Computed values of minimum direct gap, ionisation energy and electron affinity in films with (11-20) faces

The workflow computed minimum direct gap, ionisation energy and electron affinity for 6 films with (11-20) faces. It used PBEsol+D3 as the method and SIESTA 5.4.2 as the program. The results are collected in the following table. Structure relaxation was done in a separate step with r2SCAN.

| crystal | crystal structure | film | minimum direct gap (eV) | ionisation energy (eV) | electron affinity (eV) |
|---|---|---|---|---|---|
| Zn3Hg2SeS4(11-20) | R3m | 5.9 Å | 2.03 | 6.0 | 4.0 |
| In2AsP(11-20) | R3m | 10.6 Å | 0.94 | 5.0 | 4.0 |
| KBrO3(11-20) | R3m | 8.9 Å | 4.20 | 6.5 | 2.3 |
| GaInAs2(11-20) | R3m | 10.4 Å | 0.90 | 4.9 | 4.0 |
| Mg2Cd3Te5(11-20) | R3m | 6.9 Å | 1.97 | 5.5 | 3.5 |
| MgCdAsCl(11-20) | P3m1 | 6.6 Å | 0.68 | 5.0 | 4.3 |

The minimum direct gap is largest for KBrO3(11-20) (4.20 eV) and smallest for MgCdAsCl(11-20) (0.68 eV). In this table, a higher ionisation energy tends to go with a larger minimum direct gap. The tendency has exceptions. MgCdAsCl(11-20) and GaInAs2(11-20) are an example of an exception. Although the ionisation energy of MgCdAsCl(11-20) is higher, at 5.0 eV against 4.9 eV, its minimum direct gap is smaller, at 0.68 eV against 0.90 eV.